Table: density of states near the Fermi level and work function for films that contain nitrogen

We calculate density of states near the Fermi level and work function for 7 films that contain nitrogen with vdW-DF, using SIESTA, and list them below. All structures were relaxed with PBE before these calculations.

```
crystal        crystal structure    film  DOS within 0.2 eV of the Fermi level (states/eV per atom)  work function (eV)
ZrN(001)               rock salt   6.9 Å                                                       0.32                2.20
TaMoN2(10-10)              P-3m1  10.0 Å                                                       0.41                4.05
NbN(11-20)               WC type   5.9 Å                                                       0.66                3.69
Al5As2N3(100)              I-4m2   5.3 Å                                                       0.10                4.09
TaWN2(100)                  Imm2   5.8 Å                                                       0.63                4.27
Ti2CN(11-20)                R-3m   6.1 Å                                                       0.59                3.43
ZrHfCN(11-20)                R3m   8.2 Å                                                       0.28                2.91
```

Of all entries, ZrN(001) shows the smallest work function, 2.20 eV, and TaWN2(100) the largest work function, 4.27 eV. Knowing the density of states near the Fermi level of a crystal here says little about its work function.